The table lists maximum gap near the Fermi level and maximum atomic spin moment for 8 point defects in crystals that contain oxygen. All values were calculated with PBE+rVV10L in VASP 6.6.1. Before these calculations, all structures had been relaxed with r2SCAN.

| crystal | crystal structure | defect | max. gap near the Fermi level (eV) | max. spin moment of an atom (μB) |
|---|---|---|---|---|
| HfTiO4 | P2_1/m | Ti vacancy, cell of 23 atoms | 2.6 | 0.715 |
| NaReO4 | I4_1/a | 12.5% N | 2.3 | 0.468 |
| Mg2SiSnO6 | R3 | Ga-doped, cell of 40 atoms | 3.8 | 0.095 |
| SiGe3O8 | C2/m | Ge vacancy (site 1 of 2), cell of 47 atoms | 2.3 | 0.546 |
| LuScAl2O6 | P-3m1 | Cl-doped, cell of 30 atoms | 3.6 | 0.226 |
| TaAlO4 | Pbcn | W-doped, cell of 48 atoms | 2.7 | 0.716 |
| SiGeO4 | C2 | 12.5% Al | 3.8 | 0.207 |
| YScTa2O8 | P2 | 12.5% F | 3.0 | 0.297 |

On the whole, maximum gap near the Fermi level runs against maximum atomic spin moment: where the maximum atomic spin moment is larger, the maximum gap near the Fermi level tends to be smaller. The trend does not hold for W-doped TaAlO4 and NaReO4 with 12.5% N. Although the maximum atomic spin moment of W-doped TaAlO4 is larger (0.716 μB versus 0.468 μB), its maximum gap near the Fermi level is larger (2.7 eV versus 2.3 eV).